For 10 crystals that contain strontium, we report the mean nearest-neighbour distance and formation energy as obtained from calculations with revPBE, run in SIESTA.

<table>
<tr><th>crystal</th><th>mean nearest-neighbour distance (Å)</th><th>formation energy (eV/atom)</th></tr>
<tr><td>SrTi2SnO6 (Amm2)</td><td>1.99</td><td>-2.696</td></tr>
<tr><td>BaSrTi2O6 (R3m)</td><td>2.05</td><td>-3.111</td></tr>
<tr><td>SrCaTi2O6 (Cmcm)</td><td>2.09</td><td>-3.183</td></tr>
<tr><td>Sr2TiSnO6 (Fm-3m)</td><td>2.16</td><td>-2.657</td></tr>
<tr><td>BaSrZrRuO6 (F-43m)</td><td>2.21</td><td>-2.486</td></tr>
<tr><td>Sr2HfSnO6 (Fm-3m)</td><td>2.25</td><td>-2.687</td></tr>
<tr><td>Sr2ZrSnO6 (P4/mmm)</td><td>2.25</td><td>-2.614</td></tr>
<tr><td>SrYPt4C4 (F222)</td><td>2.27</td><td>0.219</td></tr>
<tr><td>SrAg4Sb2 (R-3m)</td><td>2.97</td><td>-0.335</td></tr>
<tr><td>SrAg4Bi2 (R-3m)</td><td>3.06</td><td>-0.237</td></tr>
</table>

The mean nearest-neighbour distance ranges from 1.99 Å for SrTi2SnO6 up to 3.06 Å for SrAg4Bi2. The formation energies and mean nearest-neighbour distances in the table broadly rise together, so that a crystal with a higher formation energy usually also has a larger mean nearest-neighbour distance. One departure from this trend is SrTi2SnO6: its formation energy of -2.696 eV/atom is higher than that of SrCaTi2O6 (-3.183 eV/atom), yet its mean nearest-neighbour distance, 1.99 Å, is smaller than the 2.09 Å of SrCaTi2O6.